For 11 crystals that contain boron, maximum zone-centre phonon frequency without LO shift, longitudinal speed of sound and transverse speed of sound were computed using PET-OMAD-S in UPET, and the results are collected below.

| crystal | structure | max. phonon at Γ, no LO shift (cm⁻¹) | longitudinal speed of sound (km/s) | transverse speed of sound (km/s) |
|---|---|---|---|---|
| B2PN | Pmn2_1 | 995.3 | 12.0 | 7.500 |
| ZrB2 | P6/mmm | 739.6 | 8.9 | 5.698 |
| AlBAsN | R3m | 847.6 | 7.9 | 4.541 |
| AlB2SbP2 | I-4m2 | 642.6 | 7.0 | 4.080 |
| Al3Ga2BP6 | P3m1 | 679.6 | 6.9 | 3.804 |
| TaNbB2 | P4/mmm | 619.2 | 6.7 | 4.003 |
| InBP2 | P3m1 | 692.2 | 5.8 | 3.188 |
| Sc3InB | Pm-3m | 435.6 | 5.6 | 3.294 |
| In2B3As5 | Imm2 | 587.5 | 5.2 | 2.967 |
| AlIn2BAs4 | Cm | 524.4 | 4.6 | 2.519 |
| Ga2BSb3 | P3m1 | 540.2 | 4.2 | 2.329 |

Between Ga2BSb3 (2.329 km/s) and B2PN (7.500 km/s) lies the whole spread of transverse speed of sound in this table. Crystals with a higher longitudinal speed of sound mostly have a higher transverse speed of sound as well, though not in every case. Compare Al3Ga2BP6 with TaNbB2. The longitudinal speed of sound of Al3Ga2BP6 is 6.9 km/s, that of TaNbB2 6.7 km/s, and yet the transverse speed of sound of Al3Ga2BP6 (3.804 km/s) is lower than that of TaNbB2 (4.003 km/s).